FLEUR MaX-R8.1 calculations with PBEsol supplied the maximum atomic spin moments of the 10 crystals of space group Pmmm that contain platinum tabulated below. Relaxed structures served as input, obtained beforehand with PBE. Being fixed by the formula, the mean atomic mass is listed for reference and was not calculated.

| crystal | max. spin moment of an atom (μB) | mean atomic mass (u) |
|---|---|---|
| Mn2PdPt | 3.96 | 102.8 |
| MnFeNiPt | 3.29 | 91.1 |
| FeNiPdPt | 3.22 | 104.0 |
| FePd2Pt3 | 3.14 | 142.3 |
| FeNi2Pt3 | 3.04 | 126.4 |
| Fe3Ni7Pt2 | 3.04 | 80.7 |
| MnFeCo5Pt | 2.97 | 75.1 |
| CrFePt2 | 2.94 | 124.5 |
| FePt2Re | 2.70 | 158.1 |
| TiAlCoPt | 0.87 | 82.2 |

Sorting the table by maximum atomic spin moment does not bring the mean atomic masses into any clear order. Among the 3 crystals that contain palladium, the maximum atomic spin moment averages 3.44 μB. The remaining crystals average 2.69 μB.